### Values of effective hole mass, effective electron mass and band gap in crystals that contain sodium

Below are calculated effective hole mass, effective electron mass and band gap for 9 crystals that contain sodium. The values come from PBE calculations run in Quantum ESPRESSO.

| crystal | structure | hole mass (mₑ) | electron mass (mₑ) | band gap (eV) |
|---|---|---|---|---|
| KNa2SbI6 | P4/m | 1.11 | 0.130 | 0.30 |
| Na2ZrWCl6 | P-3m1 | 0.25 | 0.100 | 0.37 |
| NaCuHgI4 | P222 | 0.96 | 0.296 | 0.82 |
| Na3PSe4 | P-42_1c | 0.81 | 0.550 | 1.12 |
| Na2S | P6_3/mmc | 0.57 | 0.235 | 1.69 |
| NaLiSi2Ge2N6 | Cm | 1.62 | 0.358 | 3.33 |
| NaI | rock salt | 0.81 | 0.274 | 3.57 |
| NaBr | rock salt | 1.05 | 0.324 | 4.06 |
| KNaTa2O6 | R3 | 4.10 | 2.928 | 4.51 |

Across the table, band gap and effective electron mass largely rise together. The trend does not hold for NaI compared with Na3PSe4. With a band gap of 3.57 eV against 1.12 eV, NaI still has the smaller effective electron mass, 0.274 mₑ against 0.550 mₑ. The band gap ranges from 0.30 eV for KNa2SbI6 to 4.51 eV for KNaTa2O6.